The following table collects the calculated Drude plasma energy and density of 18 crystals of space group P3m1. The calculations were carried out in the unnamed plane-wave code at the r2SCAN level. Mean atomic masses are included for reference. They are fixed by the formula and are not calculated quantities.

| crystal | mean atomic mass (u) | Drude plasma energy (eV) | density (g/cm³) |
|---|---|---|---|
| HfNbN | 95 | 2.8 | 10.91 |
| AlWCO | 60 | 3.4 | 8.52 |
| HfTiPC | 67 | 3.5 | 8.00 |
| HfTiAsC | 78 | 3.6 | 8.83 |
| HfWCN | 97 | 3.7 | 14.42 |
| WMoSiC | 80 | 3.9 | 10.61 |
| HfRuN | 98 | 4.5 | 12.13 |
| TaNbGe | 115 | 4.5 | 10.52 |
| AuPd2SnSb | 130 | 5.4 | 10.90 |
| AlNiRh | 63 | 5.5 | 8.19 |
| NiCuRu2 | 81 | 5.6 | 10.76 |
| WMoB | 97 | 5.6 | 12.51 |
| NiCuRu | 74 | 6.2 | 10.27 |
| AlCu | 45 | 6.8 | 5.57 |
| Cu3AgPt2 | 115 | 7.1 | 13.75 |
| AlCuAg2 | 77 | 7.1 | 8.26 |
| In2Cu3Ag | 88 | 8.1 | 8.82 |
| Cu2AuSn | 111 | 8.4 | 10.94 |

Within this table, the mean atomic mass and the Drude plasma energy show no clear relation. For HfTiAsC and AlCuAg2, nearly equal values of mean atomic mass (78 u, 77 u) are accompanied by clearly different values of Drude plasma energy (3.6 eV, 7.1 eV). The Drude plasma energy ranges from 2.8 eV for HfNbN to 8.4 eV for Cu2AuSn.